**Results for films that contain tellurium: work function and density of states near the Fermi level**

So far I have finished 6 films that contain tellurium. The table shows their work function and density of states near the Fermi level, all calculated with LDA in CP2K 2026.2. For the structures I used geometries previously relaxed with r2SCAN.

| crystal | crystal structure | film | work function (eV) | DOS within 0.2 eV of the Fermi level (states/eV per atom) |
|---|---|---|---|---|
| Cu2SnTe3(100) | Imm2 | 6.5 Å | 5.00 | 0.43 |
| Al2GaInTe3Se(010) | Immm | 14.6 Å | 4.47 | 0.45 |
| Cu3SbTe4(100) | I-42m | 15.1 Å | 5.09 | 0.55 |
| In3SbTe2(100) | Immm | 6.5 Å | 4.55 | 0.55 |
| La2SbTe3(100) | P4/nmm | 4.4 Å | 5.31 | 0.56 |
| Sc5GeTe4(110) | I4/m | 12.9 Å | 3.63 | 0.68 |

The values of density of states near the Fermi level do not follow the work function in any obvious way. La2SbTe3(100) comes out with the largest work function in the table, 5.31 eV, while the smallest work function, 3.63 eV, belongs to Sc5GeTe4(110).